Net spin moment per atom and formation energy for a set of crystals that contain iron

For 16 crystals that contain iron, the net spin moment per atom and formation energy were computed with optB86b-vdW, using VASP. The results are given in the table.

```
crystal,net moment per atom (μB),formation energy (eV/atom)
AlFe2W (I4/mmm),0.000,-0.258
NbFeSe2S2 (P-6m2),0.243,-0.751
NbFeTe2Se2 (P-6m2),0.254,-0.289
CrFeNiCu (P4mm),0.626,0.132
FeNiGe (P6_3/mmc),0.722,-0.163
MnFeNi2Ge2 (P-6m2),0.807,-0.193
MnFeNi2Ge2 (P-3m1),0.814,-0.200
MnFePt6 (P4/mmm),1.086,-0.250
FeNiPdPt (Pmmm),1.148,-0.122
MnFeNi6 (P4/mmm),1.203,-0.091
Fe3CoNi5Pd3 (Pmm2),1.205,-0.034
Fe3CoNi5Pt3 (Pmm2),1.222,-0.131
MnFeCo6 (P4/mmm),1.341,0.054
FeCo2Pd (P2/m),1.602,0.072
Fe2Ni (Cmme),1.716,0.020
Fe2Co (Fmmm),2.245,0.005
```

The net spin moment per atom is largest for Fe2Co (2.245 μB) and smallest for AlFe2W (0.000 μB). The formation energy and the net spin moment per atom tend to go together in this table: a higher formation energy usually comes with a larger net spin moment per atom.

The trend does not hold for CrFeNiCu and Fe3CoNi5Pt3. The formation energy is 0.132 eV/atom for CrFeNiCu and −0.131 eV/atom for Fe3CoNi5Pt3, while the net spin moment per atom is 0.626 μB and 1.222 μB respectively, so the net spin moment per atom of CrFeNiCu is smaller. If we separate out the 5 crystals that contain cobalt, their mean net spin moment per atom comes to 1.523 μB, against 0.784 μB for the rest.